Maximum shift of a host atom and defect formation energy of point defects in crystals that contain cadmium

Below are the maximum shift of a host atom and defect formation energy of 6 point defects in crystals that contain cadmium. All values were calculated with PET-OMat-S using UPET 0.3.1.

```
crystal     crystal structure                                               defect  max. shift of a host atom (Å)  defect formation energy (eV)
Cd2SeS                   P3m1                     S interstitial, cell of 37 atoms                          1.085                          1.22
CdZnS2                   P3m1  S vacancy (next to 1 Cd and 3 Zn), cell of 35 atoms                          0.979                          3.01
Cd3Hg3Se5S               P3m1                     S interstitial, cell of 37 atoms                          1.407                          1.24
Zn2Cd2Se3S                 Pm     S-on-Se antisite (site 3 of 3), cell of 32 atoms                          0.094                         -0.01
Cd2HgS3                  P3m1     Hg-on-S antisite (site 1 of 6), cell of 36 atoms                          1.282                          1.61
HgCdSe2                  P3m1                         Hg vacancy, cell of 35 atoms                          0.207                          1.93
```

Put side by side, the defect formation energy and maximum shift of a host atom values show no clear pattern. The defect formation energy ranges from -0.01 eV for the S-on-Se antisite in Zn2Cd2Se3S up to 3.01 eV for the S vacancy in CdZnS2.

The defects are neutral, and their energies are for atoms exchanged with the pure elements.